The table lists the net spin moment per atom and density of states near the Fermi level of 14 crystals of three elements, calculated with optB86b-vdW in VASP. All structures had been relaxed beforehand with PBEsol.

| crystal | net moment per atom (μB) | DOS within 0.2 eV of the Fermi level (states/eV per atom) |
|---|---|---|
| Fe3Co2Pt (P-3m1) | 2.014 | 1.08 |
| Fe3Co2Ni (P-3m1) | 1.999 | 1.23 |
| Fe3Co2Pd (P-3m1) | 1.998 | 1.08 |
| MnFePt6 (P4/mmm) | 1.087 | 0.87 |
| MnCoGe (P6_3/mmc) | 0.951 | 0.81 |
| ZrCr2N3 (P-3m1) | 0.820 | 0.36 |
| MnAl2Fe (P4/mmm) | 0.614 | 0.79 |
| TiCrN2 (P4/mmm) | 0.599 | 0.38 |
| LaFeO3 (cubic perovskite) | 0.507 | 0.53 |
| NbVO4 (P-4m2) | 0.329 | 0.31 |
| TiTlNi (P-62m) | 0.140 | 0.68 |
| Ti3CrN4 (C2/m) | 0.129 | 0.36 |
| Hf3CrN4 (C2/m) | 0.097 | 0.25 |
| ThCr2Ge2 (I4/mmm) | 0.000 | 0.71 |

There is a tendency for the net spin moment per atom to be larger when the density of states near the Fermi level is higher. The tendency does not hold for ThCr2Ge2 and ZrCr2N3. Although ThCr2Ge2 has a higher density of states near the Fermi level (0.71 states/eV per atom against 0.36 states/eV per atom), its net spin moment per atom of 0.000 μB is smaller than the 0.820 μB of ZrCr2N3.

For the 4 entries that contain cobalt, the mean density of states near the Fermi level comes to 1.05 states/eV per atom. The other entries average 0.52 states/eV per atom. The density of states near the Fermi level ranges from 0.25 states/eV per atom for Hf3CrN4 to 1.23 states/eV per atom for Fe3Co2Ni.